## Calculated maximum zone-centre phonon frequency without LO shift and volume per atom of crystals of two elements

This table summarizes maximum zone-centre phonon frequency without LO shift and volume per atom of 7 crystals of two elements, as computed at the PET-OMat-S level with UPET 0.3.1.

| crystal | structure | max. phonon at Γ, no LO shift (cm⁻¹) | volume per atom (Å³) |
|---|---|---|---|
| NaN3 | R-3m | 2235.52 | 15.20 |
| Mo3N2 | R3m | 563.23 | 11.29 |
| V3Pd | Cu3Au type | 268.49 | 14.02 |
| Ni3Ru5 | Pmm2 | 262.15 | 12.80 |
| Mg3Zr | Cu3Au type | 254.61 | 22.24 |
| Cu3Bi | Pmmn | 213.78 | 16.36 |
| TmAs | rock salt | 151.66 | 23.74 |

Across the set, volume per atom spans 11.29 Å³ (Mo3N2) to 23.74 Å³ (TmAs). Where the volume per atom is larger, the maximum zone-centre phonon frequency without LO shift is usually lower. Compared with Ni3Ru5, NaN3 has a larger volume per atom (15.20 Å³ versus 12.80 Å³) and yet a higher maximum zone-centre phonon frequency without LO shift (2235.52 cm⁻¹ versus 262.15 cm⁻¹).